Calculated minimum direct gap, effective electron mass and effective hole mass of crystals of three elements

Values of minimum direct gap, effective electron mass and effective hole mass are given for 11 crystals of three elements. All were obtained from r2SCAN calculations performed with GPAW. Structural relaxation preceded these calculations and was performed with PBEsol.

| crystal | structure | minimum direct gap (eV) | electron mass (mₑ) | hole mass (mₑ) |
|---|---|---|---|---|
| GaInN2 | I-42d | 0.86 | 0.1 | 0.240 |
| Al3GaSb4 | I-42m | 1.38 | 0.2 | 0.173 |
| ScAgO2 | I4_1/amd | 2.50 | 0.4 | 1.269 |
| Zn4SeS3 | P3m1 | 2.24 | 0.2 | 0.425 |
| BPSe4 | I-4 | 1.83 | 0.9 | 0.407 |
| AlInP2 | R3m | 2.14 | 0.3 | 0.284 |
| ZnGa2S4 | I-4 | 3.02 | 0.3 | 0.472 |
| CaCrO4 | I4_1/amd | 2.53 | 1.4 | 4.735 |
| Ga3In2P5 | C2 | 1.82 | 0.1 | 0.214 |
| ScGaN2 | R3m | 2.83 | 0.2 | 0.824 |
| Li5BiO | F-43m | 0.60 | 0.1 | 0.188 |

In general, the minimum direct gap is larger where the effective hole mass is larger. Although ScAgO2 has a larger effective hole mass than ZnGa2S4 (1.269 mₑ and 0.472 mₑ), its minimum direct gap of 2.50 eV is smaller than the 3.02 eV of ZnGa2S4. The minimum direct gap is largest for ZnGa2S4, at 3.02 eV, and smallest for Li5BiO, at 0.60 eV.